**Computed density and volume per atom for crystals of four elements**

For 13 crystals of four elements, the density and volume per atom given below were calculated at the PBEsol level using VASP. The mean atomic mass column follows from the formulas and is not an outcome of the calculations. These results do not indicate whether each crystal can actually be prepared. Some of the crystals exist only in calculations.

```
crystal,structure,density (g/cm³),mean atomic mass (u),volume per atom (Å³)
MgPb2TeSe2,Imm2,7.2,120.71,27.711
Ga2In2Te3Se,Pmm2,6.7,103.86,25.844
Zn5HgTeSe5,P3m1,6.0,87.50,24.379
La2CuRhSb4,P-4m2,7.9,116.41,24.348
Zn3CdTeS3,R3m,4.9,66.54,22.701
Ca12Si3GeO4,Pmm2,2.9,35.09,20.386
Nb2Co2SnPb,P-4m2,10.0,104.93,17.413
Sr2CuAuO4,C2/m,7.0,62.47,14.830
Ba3NbSn2O9,P-3m1,6.8,59.09,14.478
HfGe2SnO6,P4/mmm,6.8,53.85,13.107
SrCaTa2O6,Imm2,7.7,58.56,12.619
MgZn2CdO4,P2/m,6.5,41.43,10.557
MgZrAl2O6,Imm2,4.6,26.55,9.505
```

In terms of volume per atom, MgPb2TeSe2 (27.711 Å³) and MgZrAl2O6 (9.505 Å³) mark the two ends of the range. The table shows a tendency for volume per atom and mean atomic mass to increase together: where the volume per atom is larger, the mean atomic mass is mostly higher. The tendency does not hold for Ca12Si3GeO4 and Ba3NbSn2O9. Although Ca12Si3GeO4 has a larger volume per atom (20.386 Å³, against 14.478 Å³ for Ba3NbSn2O9), its mean atomic mass of 35.09 u is lower than the 59.09 u of Ba3NbSn2O9.